We calculated maximum shift of a host atom and outward shift of the neighbours for 12 point defects in crystals that contain scandium with PET-OMat-S, using UPET, and put the results in the table below.

```json
[
  {"crystal": "ScAl2InN4", "crystal structure": "I-4", "defect": "Sc vacancy, cell of 31 atoms", "max. shift of a host atom (Å)": 0.302, "mean outward shift of neighbours (Å)": 0.30},
  {"crystal": "ScAl2Ga3N6", "crystal structure": "Cm", "defect": "Ga vacancy (site 3 of 3), cell of 35 atoms", "max. shift of a host atom (Å)": 0.257, "mean outward shift of neighbours (Å)": 0.20},
  {"crystal": "Sc2AlGaO6", "crystal structure": "R3", "defect": "Sc vacancy (site 1 of 2), cell of 39 atoms", "max. shift of a host atom (Å)": 0.235, "mean outward shift of neighbours (Å)": 0.19},
  {"crystal": "Sc2GaInN4", "crystal structure": "Cmmm", "defect": "Ga vacancy, cell of 31 atoms", "max. shift of a host atom (Å)": 0.215, "mean outward shift of neighbours (Å)": 0.18},
  {"crystal": "Sc2Te2Se", "crystal structure": "–", "defect": "Te vacancy (6-fold site), sheet, cell of 34 atoms", "max. shift of a host atom (Å)": 0.158, "mean outward shift of neighbours (Å)": 0.15},
  {"crystal": "ScTaC2", "crystal structure": "R-3m", "defect": "Ta vacancy, cell of 27 atoms", "max. shift of a host atom (Å)": 0.144, "mean outward shift of neighbours (Å)": 0.13},
  {"crystal": "LaScO3", "crystal structure": "Pnma", "defect": "Sc vacancy, cell of 39 atoms", "max. shift of a host atom (Å)": 0.232, "mean outward shift of neighbours (Å)": 0.13},
  {"crystal": "Sc3In2N5", "crystal structure": "R-3m", "defect": "In vacancy, cell of 29 atoms", "max. shift of a host atom (Å)": 0.113, "mean outward shift of neighbours (Å)": 0.11},
  {"crystal": "ScAlN2", "crystal structure": "C2/m", "defect": "N vacancy, +1% biaxial strain in the (11-20) plane, cell of 35 atoms", "max. shift of a host atom (Å)": 0.075, "mean outward shift of neighbours (Å)": 0.05},
  {"crystal": "ScAl3In2N6", "crystal structure": "P31m", "defect": "In vacancy, cell of 35 atoms", "max. shift of a host atom (Å)": 0.179, "mean outward shift of neighbours (Å)": 0.03},
  {"crystal": "Sc5InN6", "crystal structure": "P2/m", "defect": "N vacancy (site 1 of 4), cell of 23 atoms", "max. shift of a host atom (Å)": 0.169, "mean outward shift of neighbours (Å)": 0.02},
  {"crystal": "ScTaFe3Pt3", "crystal structure": "P-4m2", "defect": "Fe vacancy (next to 4 Fe, 4 Pt and 4 Ta), −1% biaxial strain in the (001) plane, cell of 31 atoms", "max. shift of a host atom (Å)": 0.043, "mean outward shift of neighbours (Å)": -0.01}
]
```

In most cases, a crystal with a larger maximum shift of a host atom also has a larger outward shift of the neighbours. One exception is the In vacancy in ScAl3In2N6 against the Ta vacancy in ScTaC2: the In vacancy in ScAl3In2N6 has the larger maximum shift of a host atom (0.179 Å versus 0.144 Å), but its outward shift of the neighbours is smaller, 0.03 Å versus 0.13 Å.